For 15 point defects in crystals that contain nitrogen, the following table gives the substitution energy and distance to the site's neighbours. All values were calculated with PBEsol, using VASP 6.6.1.

```
crystal,crystal structure,defect,substitution energy (eV),mean distance to neighbours (Å)
Al7GaN8,Cmmm,"Pb-doped, cell of 32 atoms",8.769,2.26
Hf2Nb2CN3,Pm,"Bi-doped, cell of 32 atoms",6.611,2.37
ScAlN2,P3m1,"C-doped, cell of 36 atoms",5.114,2.08
Si2GeN4,Pm,"In-doped, cell of 28 atoms",3.839,2.02
ScInN2,P4/mmm,"C-doped, cell of 32 atoms",3.620,2.29
GaInN2,R3m,"C-doped, cell of 28 atoms",3.478,2.07
V3Ga3N8,Pm,"C-doped, cell of 28 atoms",3.431,1.93
Hf2TiC2N,I4mm,"Mo-doped, cell of 30 atoms",2.689,2.25
AlN,rock salt,"Ga-doped, cell of 32 atoms",2.676,2.06
Ta2NbN3,P-62m,"W-doped, cell of 36 atoms",2.498,2.13
GaN,wurtzite,"Zr-doped, cell of 36 atoms",0.141,2.06
Nb2Cr2CN,P4mm,"Ta-doped, cell of 24 atoms",-0.096,2.17
ScN,rock salt,"Zr-doped, cell of 32 atoms",-0.457,2.22
HfTaNb2N4,P3m1,"O-doped, cell of 32 atoms",-0.856,2.24
Ti2CrN3,P-3m1,"Nb-doped, cell of 24 atoms",-1.178,2.12
```

Of all the crystals listed, Bi-doped Hf2Nb2CN3 has the largest distance to the site's neighbours (2.37 Å) and C-doped V3Ga3N8 the smallest (1.93 Å). There is no obvious connection here between distance to the site's neighbours and substitution energy. The mean distance to the site's neighbours is 2.29 Å for the 3 crystals that contain hafnium and 2.12 Å for the rest of the table. A similar distance to the site's neighbours does not mean a similar substitution energy. For Pb-doped Al7GaN8 the values are 2.26 Å and 8.769 eV, for Mo-doped Hf2TiC2N they are 2.25 Å and 2.689 eV. These are neutral defects, and the energies quoted assume that atoms are exchanged with the pure elements.